## Values of net spin moment per atom and volume per atom in a set of crystals that contain molybdenum

Below are PBEsol values of net spin moment per atom and volume per atom for 10 crystals that contain molybdenum, all calculated with VASP 6.6.1.

| crystal | structure | net moment per atom (μB) | volume per atom (Å³) |
|---|---|---|---|
| Fe3Mo3Sn2 | R-3m | 0.65 | 14.610 |
| Co2RhMo | P3m1 | 0.65 | 12.528 |
| CsFeMo2O8 | P-3m1 | 0.42 | 18.616 |
| MnMoS3 | P2_1/m | 0.37 | 16.844 |
| V3MoO8 | Immm | 0.34 | 9.999 |
| FeNi2MoP2 | Amm2 | 0.29 | 11.388 |
| CrMo2N | P6_3/mmc | 0.29 | 12.171 |
| BaMoP2O8 | C2/m | 0.17 | 14.275 |
| NbVWMoO10 | Pmm2 | 0.04 | 13.491 |
| Ti2FeMo | P2/m | 0.00 | 13.932 |

Values of volume per atom range from 9.999 Å³ for V3MoO8 to 18.616 Å³ for CsFeMo2O8. Within these crystals, the volume per atom gives little guide to the net spin moment per atom. The calculations say nothing about whether every one of these crystals can be made. Some are purely hypothetical.